Minimum direct gap and density of crystals that contain calcium

The table below lists the minimum direct gap and density of 13 crystals that contain calcium, which we calculate with vdW-DF-cx in SIESTA 5.4.2.

```
crystal,structure,minimum direct gap (eV),density (g/cm³)
Ca3SiSe,P3m1,0.83,2.70
CaMgGe,half-Heusler,1.37,2.95
Ca2ScTaO6,P4/mmm,1.81,5.21
Ca2TaAlO6,P4/mmm,2.17,5.50
CaAl2S4,spinel,2.62,2.49
CaMg3Se4,Cm,2.68,3.09
Ca2MgTe3,Cc,3.02,3.35
Ca2MgS3,Cc,3.65,1.97
CaBr2,Pnnm,4.51,3.43
KCaCO3F,P-6m2,4.64,2.63
CaSnF6,Fm-3m,5.07,2.92
CaZnF4,Cmmm,5.32,3.62
CaSiF6,Fm-3m,7.42,2.42
```

Ca2TaAlO6 shows the highest density in the table, at 5.50 g/cm³, while Ca2MgS3 has the lowest, at 1.97 g/cm³. Across the table, density and minimum direct gap vary without a clear pattern between them.

A nearly equal density (2.95 g/cm³ for CaMgGe, 2.92 g/cm³ for CaSnF6) does not bring a similar minimum direct gap here, since the values are 1.37 eV and 5.07 eV. The 3 crystals that contain oxygen have a mean density of 4.45 g/cm³, the others one of 2.89 g/cm³.